## Band gaps of crystals of space group C2

The table lists the band gaps of 10 crystals of space group C2, calculated with HSE06@PBE in GPAW 26.7.0. Before these calculations, all structures had been relaxed with r2SCAN. The formula alone fixes the mean atomic mass, so it is not a result of the calculations.

```
crystal     band gap (eV)  mean atomic mass (u)
LaTa2AlSe8          0.878                    97
Lu4S5O              3.483                    88
ZnGa4CdSe8          2.292                    78
LaTa2AlS8           1.608                    65
Cs2AlGaS4           4.302                    61
LaTa2AlO8           5.153                    55
CdGe2SnO7           3.635                    44
MgGe3O7             4.723                    32
Si5SnC6             2.292                    28
Si6GeSnO16          5.984                    26
```

The band gap ranges from 0.878 eV for LaTa2AlSe8 to 5.984 eV for Si6GeSnO16. Band gap and mean atomic mass tend to move in opposite directions, a larger band gap mostly paired with a lower mean atomic mass. Exceptions exist. For Cs2AlGaS4, the band gap is 4.302 eV and the mean atomic mass 61 u, for Si5SnC6 they are 2.292 eV and 28 u, so the band gap of Cs2AlGaS4 is larger while its mean atomic mass is higher. The series LaTa2AlO8 5.153 eV, LaTa2AlS8 1.608 eV, LaTa2AlSe8 0.878 eV replaces one element by the next in its group, and each step lowers the band gap.